### Calculated maximum atomic spin moment, density of states near the Fermi level and degree of spin polarisation near the Fermi level of crystals that contain manganese

For 7 crystals that contain manganese we have calculated the maximum atomic spin moment, density of states near the Fermi level and degree of spin polarisation near the Fermi level with AM05, using VASP 6.6.1, and the results are collected in the following table. A word on the structures: they were relaxed with PBEsol before the calculations reported here.

| crystal | max. spin moment of an atom (μB) | DOS within 0.2 eV of the Fermi level (states/eV per atom) | degree of spin polarisation (%) |
|---|---|---|---|
| Mn3Al (Pm-3n) | 0.218 | 1.431 | 21.61 |
| VMnAs2 (P-3m1) | 2.404 | 0.809 | 17.37 |
| MnFe2Co (P4/mmm) | 2.273 | 1.149 | 13.25 |
| Mn2AsCl (P3m1) | 4.160 | 0.866 | 67.41 |
| Mn2P (P-62m) | 2.551 | 0.899 | 44.79 |
| MnNi2Si (Heusler) | 3.200 | 0.680 | 30.53 |
| VMnSb2 (P-3m1) | 2.874 | 0.920 | 23.68 |

The maximum atomic spin moment tends to follow the degree of spin polarisation near the Fermi level. Crystals whose degree of spin polarisation near the Fermi level is higher mostly show a larger maximum atomic spin moment, though not in every case. One departure from the rule is found in Mn3Al, whose degree of spin polarisation near the Fermi level of 21.61 % is higher than the 17.37 % of VMnAs2, while its maximum atomic spin moment of 0.218 μB is smaller than the 2.404 μB of VMnAs2. The degree of spin polarisation near the Fermi level spans a range from 13.25 % for MnFe2Co up to 67.41 % for Mn2AsCl.